For 9 films that contain tellurium, the electron affinity, band gap and surface energy were calculated with PBE, using the unnamed plane-wave code, and are summarised in the table.

| crystal | crystal structure | film | electron affinity (eV) | band gap (eV) | surface energy (J/m²) |
|---|---|---|---|---|---|
| Zn2Hg2TeSe2S(11-20) | R3m | 8.6 Å | 4.5 | 1.048 | 0.07 |
| Hg5Te2S3(11-20) | R3m | 6.6 Å | 4.5 | 1.006 | 0.10 |
| CdHg4TeSe4(010) | Imm2 | 9.0 Å | 4.7 | 0.568 | 0.13 |
| Sn4PbTe4Se(100) | I4mm | 4.5 Å | 3.7 | 0.998 | 0.14 |
| Sc2GeTe3Se(100) | Imm2 | 8.7 Å | 4.2 | 0.509 | 0.16 |
| PdTe2(001) | Pa-3 | 6.7 Å | 4.7 | 0.194 | 0.18 |
| Cd5Te4Se(11-20) | R3m | 9.2 Å | 4.1 | 1.335 | 0.19 |
| Mg2Cd2TeSe3(11-20) | P3m1 | 6.6 Å | 3.8 | 2.037 | 0.29 |
| Sb4Te3Se3(110) | C2/m | 3.5 Å | 4.8 | 0.150 | 0.33 |

For Mg2Cd2TeSe3(11-20), a band gap of 2.037 eV is obtained, the largest in the table. The smallest, 0.150 eV, is obtained for Sb4Te3Se3(110). A larger band gap mostly goes with a smaller electron affinity. An exception is seen for Zn2Hg2TeSe2S(11-20) and Sn4PbTe4Se(100): Zn2Hg2TeSe2S(11-20) has the larger band gap of the two (1.048 eV against 0.998 eV), yet its electron affinity is larger (4.5 eV against 3.7 eV). Among the 3 crystals that contain cadmium, the band gap averages 1.313 eV, against 0.651 eV among the others.